## Calculated values of change in volume per atom, density of states near the Fermi level and distance to the site's neighbours across point defects in crystals that contain germanium

The table that follows reports the change in volume per atom, density of states near the Fermi level and distance to the site's neighbours of 9 point defects in crystals that contain germanium, each calculated with PBEsol in GPAW.

```
crystal     crystal structure                                          defect  change in volume (%)  DOS within 0.4 eV of the Fermi level (states/eV per atom)  mean distance to neighbours (Å)
ScZrGa2Ge2               Amm2                      Hf-doped, cell of 36 atoms                 0.001                                                       0.41                             2.95
Ti2SiGe                  Pmmm                                          25% Sb                 3.923                                                       0.66                             2.87
PdPtGe                     Pm                                        16.7% Zn                -0.120                                                       0.19                             2.75
WSiGe                    I4mm                      Nb-doped, cell of 27 atoms                 0.712                                                       0.23                             2.67
W2Si3Ge                    Cm                                        16.7% Ga                 0.031                                                       0.19                             2.66
Ge5Sn                    Imm2  4% As, +1.6% biaxial strain in the (100) plane                 0.383                                                       0.13                             2.60
Ge3Sn                  P6_3mc                                        4.17% Ga                -0.222                                                       0.13                             2.52
Si2Ge3C                  P3m1                                        16.7% Al                -0.398                                                       0.16                             2.43
Si3GeC2                  Imm2                                           25% B                 3.813                                                       0.08                             1.98
```

Crystals with a larger distance to the site's neighbours tend to have a higher density of states near the Fermi level as well. Compare Ge5Sn with 4% As with Si2Ge3C with 16.7% Al. The distance to the site's neighbours is larger for Ge5Sn with 4% As (2.60 Å against 2.43 Å), but the density of states near the Fermi level of Ge5Sn with 4% As is lower (0.13 states/eV per atom against 0.16 states/eV per atom). Among these crystals, Ti2SiGe with 25% Sb has the highest density of states near the Fermi level at 0.66 states/eV per atom, while Si3GeC2 with 25% B has the lowest at 0.08 states/eV per atom.